# Values of lattice parameter c, density and formation energy in crystals of space group Pmma that contain nitrogen

For 8 crystals of space group Pmma that contain nitrogen, the lattice parameter c, density and formation energy were calculated with rev-vdW-DF2 in VASP and are given below.

| crystal | c (Å) | density (g/cm³) | formation energy (eV/atom) |
|---|---|---|---|
| BSbN2 | 5.8682 | 5.22 | 0.222 |
| InBN2 | 5.5713 | 5.04 | −0.020 |
| AlPN2 | 4.9753 | 3.05 | −0.217 |
| InAlN2 | 5.9105 | 4.16 | −0.243 |
| GaBN2 | 5.0776 | 3.79 | −0.505 |
| GaAlN2 | 5.5062 | 3.33 | −0.606 |
| AlBN2 | 5.0134 | 2.34 | −0.919 |
| ScBN2 | 5.8267 | 3.48 | −0.976 |

Crystals with a higher density tend to have a larger lattice parameter c as well. BSbN2 has a higher density than InAlN2, 5.22 g/cm³ against 4.16 g/cm³, but a smaller lattice parameter c, 5.8682 Å against 5.9105 Å. This runs against the trend.

InAlN2 has the largest lattice parameter c in the table (5.9105 Å), and AlPN2 has the smallest lattice parameter c (4.9753 Å). Within one group, the lattice parameter c rises with each heavier member of the series AlBN2 5.0134 Å, GaBN2 5.0776 Å, InBN2 5.5713 Å.